Table below has 9 crystals of space group F-43m. Columns: formation energy, mean nearest-neighbour distance, minimum optical phonon frequency and maximum zone-centre phonon frequency without LO shift. All values calculated with PET-OMat-S in UPET.

```json
[
  {"crystal": "CoNi2Cu", "formation energy (eV/atom)": 0.144, "mean nearest-neighbour distance (Å)": 2.4344, "min. optical phonon at Γ (cm⁻¹)": 189.8, "max. phonon at Γ, no LO shift (cm⁻¹)": 261.8},
  {"crystal": "CrGaFeCo", "formation energy (eV/atom)": 0.073, "mean nearest-neighbour distance (Å)": 2.5246, "min. optical phonon at Γ (cm⁻¹)": 158.2, "max. phonon at Γ, no LO shift (cm⁻¹)": 260.8},
  {"crystal": "CoNiCuSn", "formation energy (eV/atom)": 0.070, "mean nearest-neighbour distance (Å)": 2.5909, "min. optical phonon at Γ (cm⁻¹)": 143.6, "max. phonon at Γ, no LO shift (cm⁻¹)": 214.7},
  {"crystal": "MnGaCuPt", "formation energy (eV/atom)": -0.314, "mean nearest-neighbour distance (Å)": 2.6382, "min. optical phonon at Γ (cm⁻¹)": 103.1, "max. phonon at Γ, no LO shift (cm⁻¹)": 205.8},
  {"crystal": "LiGaCuAu", "formation energy (eV/atom)": -0.303, "mean nearest-neighbour distance (Å)": 2.6591, "min. optical phonon at Γ (cm⁻¹)": 101.4, "max. phonon at Γ, no LO shift (cm⁻¹)": 367.9},
  {"crystal": "ScPd5", "formation energy (eV/atom)": -0.416, "mean nearest-neighbour distance (Å)": 2.7560, "min. optical phonon at Γ (cm⁻¹)": -45.9, "max. phonon at Γ, no LO shift (cm⁻¹)": 322.8},
  {"crystal": "ScHfIr4", "formation energy (eV/atom)": -0.710, "mean nearest-neighbour distance (Å)": 2.7628, "min. optical phonon at Γ (cm⁻¹)": -72.3, "max. phonon at Γ, no LO shift (cm⁻¹)": 255.0},
  {"crystal": "ScZrPd4", "formation energy (eV/atom)": -0.605, "mean nearest-neighbour distance (Å)": 2.7982, "min. optical phonon at Γ (cm⁻¹)": -65.2, "max. phonon at Γ, no LO shift (cm⁻¹)": 305.2},
  {"crystal": "Cu2AgBi", "formation energy (eV/atom)": 0.312, "mean nearest-neighbour distance (Å)": 2.8676, "min. optical phonon at Γ (cm⁻¹)": 49.9, "max. phonon at Γ, no LO shift (cm⁻¹)": 111.7}
]
```

The mean nearest-neighbour distance of Cu2AgBi is the largest here, 2.8676 Å. That of CoNi2Cu is the smallest, 2.4344 Å. Crystals with a higher minimum optical phonon frequency mostly have a smaller mean nearest-neighbour distance. Not without exceptions. Cu2AgBi and ScHfIr4 go against this. Minimum optical phonon frequency: 49.9 cm⁻¹ for Cu2AgBi, -72.3 cm⁻¹ for ScHfIr4. Mean nearest-neighbour distance: 2.8676 Å for Cu2AgBi, 2.7628 Å for ScHfIr4. So Cu2AgBi has the higher minimum optical phonon frequency but the larger mean nearest-neighbour distance. A minus sign on a phonon frequency means the frequency is imaginary. In that case the structure is not stable in this form.